Table of density of states near the Fermi level, basal-plane Drude plasma energy, density and lattice parameter a for crystals of space group R-3m

For 7 crystals of space group R-3m, the density of states near the Fermi level, basal-plane Drude plasma energy, density and lattice parameter a given below were calculated with LDA using VASP 6.6.1. Volumes calculated with LDA tend to fall below measured values by a small amount, so the resulting densities are slightly high.

| crystal | DOS within 0.2 eV of the Fermi level (states/eV per atom) | basal-plane Drude plasma energy (eV) | density (g/cm³) | a (Å) |
|---|---|---|---|---|
| PtIr | 1.30 | 8.416 | 22.325 | 2.741 |
| RhIr | 1.10 | 10.121 | 18.012 | 2.678 |
| IrRu | 0.87 | 10.263 | 17.990 | 2.675 |
| NiIr | 1.49 | 7.757 | 16.998 | 2.631 |
| NiCu | 0.80 | 5.939 | 9.741 | 2.445 |
| HfTiC2 | 0.15 | 3.450 | 9.557 | 3.139 |
| TiVC2 | 0.39 | 4.685 | 5.608 | 2.949 |

A higher basal-plane Drude plasma energy tends to go with a higher density, although not in every case. One departure from the trend concerns IrRu and PtIr. The basal-plane Drude plasma energy is 10.263 eV for IrRu and 8.416 eV for PtIr, while the density is 17.990 g/cm³ and 22.325 g/cm³ respectively, so the density of IrRu is lower. The 4 crystals that contain iridium have a mean basal-plane Drude plasma energy of 9.139 eV. For the others, the mean is 4.691 eV.